**Effective electron mass, formation energy and mean nearest-neighbour distance computed for crystals of space group P2_1**

Listed below are the effective electron mass, formation energy and mean nearest-neighbour distance of 14 crystals of space group P2_1, as calculated using PBEsol and the unnamed code. The mean atomic mass was obtained from the formula and not from the calculations.

```
crystal,electron mass (mₑ),mean atomic mass (u),formation energy (eV/atom),mean nearest-neighbour distance (Å)
ZnTeH4N2,0.4,28.13,-0.2556,1.361
Pt2TeSeS2,0.5,110.14,-0.2986,2.340
ZnH4SeN2,0.5,22.05,-0.3263,1.339
ZnH4SN2,0.6,16.19,-0.3594,1.326
Mg2SiSnN4,0.3,31.43,-0.8295,1.903
Mg2SiGeN4,0.3,25.67,-0.9709,1.853
SiCO4,0.6,17.35,-1.8577,1.454
SiGeO4,0.6,27.45,-2.2458,1.665
HfSi2GeO8,0.7,36.27,-2.6212,1.676
HfSiO4,0.7,45.10,-3.0067,1.723
LuNbO4,1.8,55.31,-3.1453,2.012
YNbO4,1.5,40.97,-3.1705,2.015
ScTaO4,2.0,48.32,-3.2523,2.009
YTaO4,1.4,55.64,-3.2776,2.033
```

The data suggest that the mean nearest-neighbour distance is generally larger in crystals whose mean atomic mass is higher. One departure from the trend involves ZnTeH4N2 and Mg2SiGeN4: ZnTeH4N2 has the higher mean atomic mass of the two (28.13 u versus 25.67 u) but the smaller mean nearest-neighbour distance (1.361 Å versus 1.853 Å). The mean nearest-neighbour distance ranges from 1.326 Å for ZnH4SN2 to 2.340 Å for Pt2TeSeS2.